# Calculated work function and maximum atomic spin moment of films that contain manganese

For 8 films that contain manganese, the table gives the work function and maximum atomic spin moment as we calculate them with PBE, using Quantum ESPRESSO. We relax the crystal structures with PBEsol before these calculations.

```
crystal          crystal structure                     film  work function (eV)  max. spin moment of an atom (μB)
ScMn2Se3(001)                    –   8 Å, Mn at the surface                 4.0                             4.069
MnCdSeS(11-20)                 R3m                    7.6 Å                 4.4                             4.056
MnPtSb(110)           half-Heusler                   10.9 Å                 4.5                             3.838
MnCrAs2(010)                     –  12 Å, Cr at the surface                 3.8                             2.585
NaMnP(100)                  P4/nmm                    7.4 Å                 3.3                             2.548
MnAlGe(001)                      –  12 Å, Al at the surface                 4.6                             2.045
Mn2CrMoAs4(010)                  –  12 Å, Mo at the surface                 3.6                             1.969
Mn2AlInGe2(001)                  –  12 Å, In at the surface                 4.5                             1.847
```

In this table, maximum atomic spin moment and work function show no clear relation. The maximum atomic spin moment is largest for ScMn2Se3(001), at 4.069 μB, and smallest for Mn2AlInGe2(001), at 1.847 μB.